**Summary of calculated electron affinity, ionisation energy and band gap in films with (11-20) faces that contain arsenic**

Here we summarize HSE06@PBE calculations in GPAW of the electron affinity, ionisation energy and band gap for 11 films with (11-20) faces that contain arsenic. Structure relaxation had been done separately, with PBE.

| crystal | crystal structure | film | electron affinity (eV) | ionisation energy (eV) | band gap (eV) |
|---|---|---|---|---|---|
| AlGaSbAs(11-20) | R3m | 6.3 Å | 4.6 | 5.2 | 0.655 |
| AlGa2AsP2(11-20) | P3m1 | 7.9 Å | 3.9 | 5.8 | 1.916 |
| AlGa2As2P(11-20) | P3m1 | 10.0 Å | 4.1 | 5.6 | 1.526 |
| GaAs(11-20) | wurtzite | 6.1 Å | 4.2 | 5.7 | 1.486 |
| GaBAs2(11-20) | R3m | 3.7 Å | 3.8 | 5.8 | 2.058 |
| GaInAsP(11-20) | P3m1 | 6.2 Å | 4.1 | 5.8 | 1.653 |
| AlIn2AsP2(11-20) | P3m1 | 10.4 Å | 4.0 | 5.7 | 1.721 |
| AlInAs2(11-20) | R3m | 8.4 Å | 3.7 | 5.5 | 1.802 |
| Al2SbAs(11-20) | R3m | 8.5 Å | 3.9 | 5.4 | 1.502 |
| Al2AsP(11-20) | R3m | 6.0 Å | 4.9 | 5.9 | 1.014 |
| Ga3AsP2(11-20) | P3m1 | 7.9 Å | 3.8 | 5.6 | 1.858 |

In this table, Al2AsP(11-20) has the largest electron affinity, at 4.9 eV, and AlInAs2(11-20) the smallest, at 3.7 eV. Crystals with a larger electron affinity mostly have a smaller band gap, though the trend is not strict. One exception is AlGa2AsP2(11-20), with an electron affinity of 3.9 eV and a band gap of 1.916 eV, compared with AlInAs2(11-20), with an electron affinity of 3.7 eV and a band gap of 1.802 eV. Its electron affinity is larger, but its band gap is larger.